# Calculated band gaps of crystals of space group R3m

The table below lists the band gaps of 12 crystals of space group R3m, as calculated with mBJ in VASP. The structures used here are those obtained from a previous relaxation with PBEsol. Unlike the other quantities, the mean atomic mass is not calculated but derived from the chemical formula.

```
crystal      mean atomic mass (u)  band gap (eV)
SnPbTeS                    121.39           0.48
ZnCdTe2                    108.25           1.92
ScBN2                       20.95           3.56
GaAlP2                      39.66           2.34
SiSnC2                      42.70           1.63
AlBSbP                      47.63           1.33
Mg2Zn3O5                    32.47           3.00
ScGaN2                      35.67           3.43
GaInN2                      53.14           1.27
Ba2SrTiMoO8                 48.78           3.36
ScAlN2                      24.99           3.98
FePO3                       26.96           1.71
```

The band gap ranges from 0.48 eV for SnPbTeS to 3.98 eV for ScAlN2. In general, the band gap decreases as the mean atomic mass increases, although the correspondence is not strict. One departure concerns Ba2SrTiMoO8 and FePO3. With a mean atomic mass of 48.78 u, Ba2SrTiMoO8 exceeds FePO3 (26.96 u), while its band gap, at 3.36 eV, is larger than that of FePO3, at 1.71 eV.